Electron mean free path at 300 K, lattice parameter a, minimum optical phonon frequency and Debye temperature of crystals of space group Fm-3m

The table below holds 9 crystals of space group Fm-3m. Its columns give the electron mean free path at 300 K, lattice parameter a, minimum optical phonon frequency and Debye temperature. The values come from calculations with PBEsol in the unnamed plane-wave code.

```
crystal,electron mean free path at 300 K (nm),a (Å),min. optical phonon at Γ (cm⁻¹),elastic Debye temperature (K)
K2NbRuO6,11,7.8310,181,693.77
AlRh7,7,7.5534,123,506.58
Ba2ZrTaO6,15,8.2506,105,480.64
Mg2Sc6O,3,9.0035,61,455.07
NiCu7,39,7.0949,124,395.13
Y6Al2C,4,9.5904,46,359.21
AlPd7,7,7.7242,65,325.33
AlPt7,5,7.7999,49,272.70
HfZn3,9,6.2772,131,243.05
```

Crystals with a higher minimum optical phonon frequency mostly have a longer electron mean free path at 300 K as well. This is a tendency, not a strict rule. Compare K2NbRuO6 with NiCu7. The minimum optical phonon frequency of K2NbRuO6 is higher, 181 cm⁻¹ against 124 cm⁻¹. But the electron mean free path at 300 K of K2NbRuO6 is shorter, 11 nm against 39 nm. Of all crystals in the table, NiCu7 has the longest electron mean free path at 300 K, at 39 nm. The shortest electron mean free path at 300 K belongs to Mg2Sc6O, at 3 nm.